### Table of distance to the site's neighbours and change in volume per atom for point defects in crystals that contain gallium

We calculated the distance to the site's neighbours and change in volume per atom of 12 point defects in crystals that contain gallium. The method was HSE06, and the program was the unnamed code. The results are in the table.

```
crystal,crystal structure,defect,mean distance to neighbours (Å),change in volume (%)
Ga2S3,P6_1,"Al-doped, cell of 30 atoms",2.27,-0.1
GaAgO2,R-3m,7.69% Hg,2.21,0.8
YGaO3,Pnma,"Se-doped, cell of 40 atoms",2.48,4.6
Ba2MgGa7,P-4m2,10% La,3.49,-0.9
GaCuO2,Pna2_1,25% Al,1.77,-1.8
Ba5Ga5Sn,P-6m2,"Pb-doped, cell of 44 atoms",3.55,0.1
Ga2Te5,I4/m,25% Zn,2.67,-4.0
La3GaO,Pm-3m,"S-doped, cell of 35 atoms",2.68,3.7
GaCuTe2,I-42d,10% Ag,2.75,1.1
Ga2Te3,I4_1md,"Sb-doped, cell of 30 atoms",2.64,-0.1
Ga4CdBi4S,Cm,"Hg-doped, cell of 30 atoms",2.84,1.1
Zr5Ga2C3,R-3m,"Ge-doped, cell of 30 atoms",3.14,-0.6
```

We looked for a link between change in volume per atom and distance to the site's neighbours. The table showed none that was clear. The change in volume per atom ranged from −4.0 % for Ga2Te5 with 25% Zn to 4.6 % for Se-doped YGaO3.